### Table of band gaps for crystals of space group Imm2

For 11 crystals of space group Imm2, band gaps were calculated with revPBE using GPAW. The results are given below. The crystal structures were relaxed beforehand with PBEsol. Mean atomic mass is listed for reference. It is determined by the formula and not by the calculations.

```
crystal,mean atomic mass (u),band gap (eV)
NiPtRuSi6,58.15,0.0
TiWSi2,71.97,0.0
ZrHfTiN3,59.93,0.0
TaNbSb2,129.34,0.0
CoNiRuSi6,43.02,0.0
Si3GeSn2,65.72,0.2
Si4GeSn,50.61,0.3
YScGaN3,40.93,1.0
YScInN3,48.45,1.3
Ge2SnC3,50.00,1.4
MgZn2O3,33.84,1.6
```

A larger band gap is mostly accompanied by a lower mean atomic mass. Compare Si3GeSn2 (band gap 0.2 eV, mean atomic mass 65.72 u) with CoNiRuSi6 (band gap 0.0 eV, mean atomic mass 43.02 u). Here the crystal with the larger band gap has the higher mean atomic mass. Splitting the table into the 5 crystals that contain silicon and the remainder gives mean band gaps of 0.1 eV and 0.9 eV, respectively.